# Calculated band gaps of crystals that contain zinc

I used PySCF 2.15.1 with PBE0 to calculate the band gaps for 6 crystals that contain zinc. The table gives the values I obtained. Before these calculations, I had relaxed the crystal structures with PBE+D3(BJ). The mean atomic mass in the table is not a result of my calculations. It follows directly from the formula of each crystal.

| crystal | band gap (eV) | mean atomic mass (u) |
|---|---|---|
| ZnSe (P4/nmm) | 2.96 | 72.18 |
| ZnSe (zinc blende) | 2.84 | 72.18 |
| ZnPbNCl (P3m1) | 2.79 | 80.51 |
| ZnCdNCl (P3m1) | 0.83 | 56.81 |
| ZnSe (wurtzite) | 2.84 | 72.18 |
| ZnHgNCl (P3m1) | 0.00 | 78.86 |

Comparing the band gap with the mean atomic mass, I did not see a consistent pattern in these crystals. Of all the crystals in the table, ZnSe (P4/nmm) has the largest band gap (2.96 eV) and ZnHgNCl the smallest (0.00 eV). Averaged over the 3 crystals that contain selenium, the band gap is 2.88 eV. For the remaining crystals the average is 1.21 eV. Whether all of these crystals can be made is not something calculations of this kind can show, and some are known only on paper.